### Calculated transverse speed of sound and elastic constant C33: crystals of space group P4/mmm

Let me start with what is in the table: 10 crystals of space group P4/mmm and their transverse speed of sound and elastic constant C33, each value from a GPAW calculation with PBEsol.

```
crystal    transverse speed of sound (km/s)  C33 (GPa)
RbMg4As2P                               2.4       41.7
CsMg4P3                                 2.8       44.9
BaPdO2                                  2.8      139.1
NaCaO2                                  3.4      171.3
CaCuO2                                  3.8      189.3
Al2CuIr                                 2.9      217.3
TaNbGa6                                 3.2      280.3
Ba2ZrHfO6                               3.8      336.8
HfGeN2                                  2.9      397.5
Hf2TaNbC4                               4.2      672.0
```

There's a trend here: go to a higher transverse speed of sound and the elastic constant C33 tends to be higher too. One exception is CaCuO2 against HfGeN2: CaCuO2 has the higher transverse speed of sound (3.8 km/s against 2.9 km/s), yet its elastic constant C33 is lower, 189.3 GPa against 397.5 GPa. Look also at NaCaO2 and Al2CuIr. With 3.4 km/s against 2.9 km/s, NaCaO2 has the higher transverse speed of sound, but its elastic constant C33 of 171.3 GPa is lower than the 217.3 GPa of Al2CuIr, so this pair breaks the tendency as well.